### Mean nearest-neighbour distance and density for crystals of space group R3m

This table collects calculated mean nearest-neighbour distance and density for 14 crystals of space group R3m, obtained with PBE+rVV10L as implemented in VASP. No calculation is needed for the mean atomic mass, which is determined by the formula.

```
crystal,mean atomic mass (u),mean nearest-neighbour distance (Å),density (g/cm³)
GaAlN2,31.18,1.91,4.656
Al2Ga3Sb5,87.19,2.68,4.876
SnBiSbTe4,137.12,3.10,6.829
Bi5Sb3,176.27,3.04,8.581
GaAlP2,39.66,2.38,3.186
SiPbP2,74.31,2.36,4.672
MoS2,53.36,2.41,4.879
GaAlAs2,61.64,2.48,4.374
MoTeS,85.20,2.53,6.606
GeBi2Te2Se2,129.10,2.95,7.172
In2SbAs,106.58,2.72,5.452
NiAgAsCl,69.23,2.42,6.323
Zn2BiBr,104.91,2.70,5.544
AlGaBi2,128.67,2.77,6.512
```

Crystals with a higher mean atomic mass mostly have a larger mean nearest-neighbour distance as well. One case against the tendency: SiPbP2, with a higher mean atomic mass than MoS2 (74.31 u against 53.36 u), has a mean nearest-neighbour distance of 2.36 Å, which is smaller than the 2.41 Å of MoS2. For GaAlN2 1.91 Å, GaAlP2 2.38 Å, GaAlAs2 2.48 Å, which differ only in one element taken down a group, the mean nearest-neighbour distance grows at each step. The mean nearest-neighbour distance ranges from 1.91 Å for GaAlN2 to 3.10 Å for SnBiSbTe4.